Using GPAW with RPBE, we calculated the minimum direct gaps for 9 crystals of space group P4/mmm. The table shows what came out. All structures used here had first been relaxed with PBE. Unlike the other columns, the mean atomic mass is not calculated here but taken from the formula.

```
crystal     minimum direct gap (eV)  mean atomic mass (u)
Pb2SeS                        0.397                   131
Ba2SrHf3O9                    3.931                    69
Ba2ZrPbO6                     0.644                    67
Ba2ZrSnO6                     2.369                    58
Mg4Te2SeS                     1.194                    58
CaHfSO2                       2.733                    57
Na2Hf2O5                      2.703                    54
Sr2ScNbO6                     0.990                    41
TiAl2PbO6                     0.940                    41
```

In this table the mean atomic mass and the minimum direct gap are not related in any clear way. Of the crystals in the table, Ba2SrHf3O9 has the largest minimum direct gap, at 3.931 eV, and Pb2SeS has the smallest minimum direct gap, at 0.397 eV.